For 14 crystals of the Cu3Au type, lattice parameter a and minimum optical phonon frequency were computed with PET-MAD-S 1.6, using UPET, and are collected below.

| crystal | a (Å) | min. optical phonon at Γ (cm⁻¹) |
|---|---|---|
| RhRu3 | 3.787 | 131.1 |
| Al3Ag | 4.008 | 119.1 |
| CaIn3 | 4.676 | 69.9 |
| Ti3Sn | 4.158 | 171.0 |
| InSn3 | 4.754 | -53.5 |
| LiGa3 | 4.028 | 75.3 |
| TaRh3 | 3.868 | 123.7 |
| LiAl3 | 4.000 | 203.8 |
| ThSn3 | 4.708 | 64.6 |
| SrIn3 | 4.812 | 47.5 |
| ZrIr3 | 3.958 | 129.8 |
| LiIn3 | 4.502 | 59.7 |
| Mg3In | 4.460 | 131.1 |
| PaIr3 | 4.084 | 112.2 |

As a rule, though with exceptions, the minimum optical phonon frequency is lower in crystals whose lattice parameter a is larger. Compared with TaRh3, Ti3Sn has a larger lattice parameter a, 4.158 Å against 3.868 Å, and nevertheless a higher minimum optical phonon frequency, 171.0 cm⁻¹ against 123.7 cm⁻¹. Where the table lists a negative phonon frequency, read it as imaginary. Such a mode means that this form of the structure is not stable.